# Results for crystals of three elements, volume per atom, formation energy and density

Calculated volume per atom, formation energy and density are given for 10 crystals of three elements. The calculations were done with MACE-MPA-0 in MACE. Unlike the other columns, the mean atomic mass is taken from the formula. No calculation is needed for it.

| crystal | volume per atom (Å³) | formation energy (eV/atom) | mean atomic mass (u) | density (g/cm³) |
|---|---|---|---|---|
| ZrTiO4 (C2/m) | 13.86 | −3.349 | 34 | 4.1 |
| TaNbO5 (Cmcm) | 19.30 | −2.761 | 51 | 4.3 |
| HfCdO3 (R3c) | 13.03 | −2.687 | 68 | 8.6 |
| LiNbO3 (P4/mbm) | 11.83 | −2.529 | 30 | 4.2 |
| Zn7CuO8 (Amm2) | 12.40 | −1.426 | 41 | 5.4 |
| Zr3Si3N8 (R-3m) | 11.20 | −0.968 | 34 | 5.0 |
| PdPb3O4 (I4/mmm) | 16.80 | −0.867 | 99 | 9.8 |
| AlGa2N3 (Cm) | 11.36 | −0.834 | 35 | 5.1 |
| SmGa3Cu (I-4m2) | 18.37 | −0.503 | 85 | 7.6 |
| Ta2Si3Ge (Amm2) | 15.03 | −0.337 | 86 | 9.6 |

Of all entries, the volume per atom of TaNbO5 is largest (19.30 Å³). That of Zr3Si3N8 is smallest (11.20 Å³). Crystals with a larger volume per atom mostly have a higher mean atomic mass as well. This is a tendency, not a strict rule. TaNbO5 is an exception. Its volume per atom is larger than that of Ta2Si3Ge (19.30 Å³ against 15.03 Å³). Yet its mean atomic mass, 51 u, is lower than that of Ta2Si3Ge, 86 u.